Computed minimum direct gap and ionisation energy for films with (110) faces that contain silicon

I calculated the minimum direct gap and ionisation energy of 10 films with (110) faces that contain silicon with PBEsol, using GPAW 26.7.0, and collect the results in the table below. Before these calculations, I had relaxed all structures with PBE.

| crystal | crystal structure | film | minimum direct gap (eV) | ionisation energy (eV) |
|---|---|---|---|---|
| Si(110) | Ia-3 | 9.4 Å, H-capped | 0.483 | 4.492 |
| SiSn(110) | zinc blende | 6.4 Å, H-capped | 1.421 | 4.719 |
| SiC(110) | zinc blende | 15.4 Å, H-capped | 1.584 | 5.038 |
| CdSiAs2(110) | I-42d | 6.3 Å | 0.447 | 5.139 |
| LiSi2N3(110) | Cmc2_1 | 9.2 Å | 3.844 | 5.543 |
| Y2Si2O7(110) | C2/m | 16.3 Å | 4.211 | 6.348 |
| SiS2(110) | I-42d | 12.0 Å | 2.466 | 6.445 |
| SiO2(110) | C222_1 | 13.2 Å | 1.615 | 6.540 |
| In2Si2O7(110) | C2/m | 15.7 Å | 2.312 | 7.292 |
| HfSiO4(110) | I4_1/amd | 11.7 Å | 4.447 | 7.909 |

Of the crystals in the table, HfSiO4(110) has the largest minimum direct gap, 4.447 eV, and CdSiAs2(110) has the smallest, 0.447 eV. The ionisation energy and the minimum direct gap broadly go together in this table. A higher ionisation energy usually comes with a larger minimum direct gap. The trend breaks down for SiO2(110) relative to LiSi2N3(110). Its ionisation energy is higher, at 6.540 eV against 5.543 eV, but its minimum direct gap is smaller, at 1.615 eV against 3.844 eV. A similar ionisation energy does not imply a similar minimum direct gap here. The ionisation energy of Y2Si2O7(110) is 6.348 eV and that of SiS2(110) is 6.445 eV, but their minimum direct gaps are 4.211 eV and 2.466 eV.